Using PySCF 2.15.1 with PBE, we calculated the band gaps of 8 crystals that contain bromine. The table summarises these values. All structures had first been relaxed with PBEsol, and the calculations were then done on those structures. Unlike the other columns, the mean atomic mass needs no calculation of the crystal. The formula fixes it.

```
crystal,structure,band gap (eV),mean atomic mass (u)
Na4Br3Cl,Pm-3m,4.43,45.9
NaBr,rock salt,4.22,51.4
CsPbBr3,Amm2,1.60,116.0
CsGeI2Br,Pmmm,1.40,107.8
InBr,CsCl type,0.78,97.4
AgBr,rock salt,0.66,93.9
CoBr3,ReO3 type,0.00,74.7
Rb2KTi3P3Br6,P-62m,0.00,61.7
```

The mean atomic mass does not follow the band gap in any clear way across this table.